# Table of lattice parameter b, lattice parameter a and density of states near the Fermi level for crystals of space group F222 that contain germanium

In this experiment 6 crystals of space group F222 that contain germanium were calculated with PBE in VASP 6.6.1, and their lattice parameter b, lattice parameter a and density of states near the Fermi level are set out below.

```
crystal     b (Å)  a (Å)  DOS within 0.2 eV of the Fermi level (states/eV per atom)
VMoSi2Ge2    8.47   4.72                                                        0.6
NbNiSi2Ge2   8.20   4.72                                                        0.7
TiVGe4       8.55   4.98                                                        0.5
HfTiSi2Ge2   8.64   5.06                                                        0.3
TiNbGe4      8.71   5.06                                                        0.4
TiTaGe4      8.71   5.07                                                        0.3
```

The lattice parameter b and the lattice parameter a broadly go together: crystals whose lattice parameter b is larger mostly have a larger lattice parameter a.